# Change in volume per atom, distance to the site's neighbours and gap between filled and empty levels of arsenic-doped crystals that contain antimony

The change in volume per atom, distance to the site's neighbours and gap between filled and empty levels in this table came from r2SCAN+rVV10 calculations run in the unnamed plane-wave code, one for each of the 6 arsenic-doped crystals that contain antimony.

\begin{tabular}{lrrrrr}
\hline
crystal & crystal structure & defect & change in volume (\%) & mean distance to neighbours (Å) & gap between filled and empty levels (eV) \\
\hline
GaAlSb2 & I-42d & As-doped, cell of 32 atoms & -1.465 & 2.51 & 0.94 \\
InSb & zinc blende & As-doped, cell of 32 atoms & -1.245 & 2.67 & 0.07 \\
SnSb4Se7 & P-3m1 & As-doped, cell of 48 atoms & -0.819 & 2.90 & 0.00 \\
SbTe & P-3m1 & As-doped, cell of 48 atoms & -0.592 & 3.00 & 0.05 \\
PbSbS2Br & C2/m & As-doped, cell of 30 atoms & 0.209 & 2.82 & 0.00 \\
GaSb & zinc blende & As-doped, cell of 32 atoms & 1.285 & 2.78 & 0.15 \\
\hline
\end{tabular}

When we lined up gap between filled and empty levels against distance to the site's neighbours, the crystals with a larger gap between filled and empty levels mostly had a smaller distance to the site's neighbours, though not in every case. As-doped SbTe and As-doped PbSbS2Br were among the cases that broke the trend. With 0.05 eV, As-doped SbTe had a gap between filled and empty levels that was larger than the 0.00 eV of As-doped PbSbS2Br, and still its distance to the site's neighbours of 3.00 Å was larger than the 2.82 Å of As-doped PbSbS2Br.